Using LDA as implemented in GPAW, the minimum direct gap and ionisation energy of 13 films that contain magnesium were calculated. The results are shown below. Structural relaxation had been done earlier, with PBE.

```
crystal          crystal structure    film  minimum direct gap (eV)  ionisation energy (eV)
MgGeO3(0001)                   R-3   9.3 Å                     3.63                    6.21
MgTa2O6(001)              P4_2/mnm  18.5 Å                     2.69                    7.82
MgZnSe2(10-10)              P6_3mc   3.6 Å                     2.42                    6.26
MgCdTe2(11-20)                 R3m   4.6 Å                     2.41                    5.89
MgTi2O5(001)                  Cmcm  15.2 Å                     2.41                    6.48
Mg4Te3Se(11-20)               P3m1  11.3 Å                     2.27                    6.09
MgTe(10-10)               wurtzite  12.0 Å                     2.23                    6.10
Mg3TeSeS(11-20)               P3m1   8.6 Å                     2.14                    5.92
MgZnSeS(11-20)                P3m1  12.1 Å                     2.13                    6.24
MgZnO2(11-20)                  R3m   8.2 Å                     1.94                    5.95
MgPbTeSe(11-20)                R3m   8.5 Å                     1.69                    5.32
MgSnS2(110)                 P4/mmm   5.6 Å                     1.44                    4.30
Mg5CdO6(100)                  C2/m   9.2 Å                     0.89                    4.79
```

The ionisation energy and the minimum direct gap tend to rise together: a higher ionisation energy usually comes with a larger minimum direct gap. For MgZnSeS(11-20) (ionisation energy 6.24 eV, minimum direct gap 2.13 eV) and MgCdTe2(11-20) (ionisation energy 5.89 eV, minimum direct gap 2.41 eV), the tendency fails: the higher ionisation energy belongs to MgZnSeS(11-20), yet its minimum direct gap is smaller.